## Change in volume per atom and distance to the site's neighbours of point defects in crystals that contain germanium

We calculated change in volume per atom and distance to the site's neighbours for 10 point defects in crystals that contain germanium with MACE-MPA-0+D3(BJ), using MACE, and put the results in the table below.

```
crystal      crystal structure                      defect  change in volume (%)  mean distance to neighbours (Å)
MgGeP2                  Pna2_1  Si-doped, cell of 32 atoms                 -0.68                            2.244
Si2Ge3SnN8                  Pm  Al-doped, cell of 28 atoms                 -0.62                            1.859
Mg2Ge             antifluorite  Au-doped, cell of 24 atoms                 -0.51                            2.750
ZrPtGe            half-Heusler  Ir-doped, cell of 24 atoms                 -0.18                            2.643
In4SiGe3O14               R-3m  Al-doped, cell of 44 atoms                 -0.09                            1.907
CaGeN2                   I-42d  Ga-doped, cell of 32 atoms                  0.49                            1.951
ZnGeN2                     R3m  Ag-doped, cell of 28 atoms                  1.14                            2.170
MgGeO3                      Cm                      25% Ga                  2.20                            2.053
HfGeO4                    Cmmm                       25% N                  2.69                            2.027
Si2GeN4                     Cc  Ce-doped, cell of 28 atoms                  6.06                            2.209
```

Between change in volume per atom and distance to the site's neighbours there's no clear relation in this table. The largest distance to the site's neighbours in the table belongs to Au-doped Mg2Ge, at 2.750 Å, and the smallest to Al-doped Si2Ge3SnN8, at 1.859 Å. The 3 crystals that contain silicon have a mean distance to the site's neighbours of 1.992 Å, the rest 2.263 Å.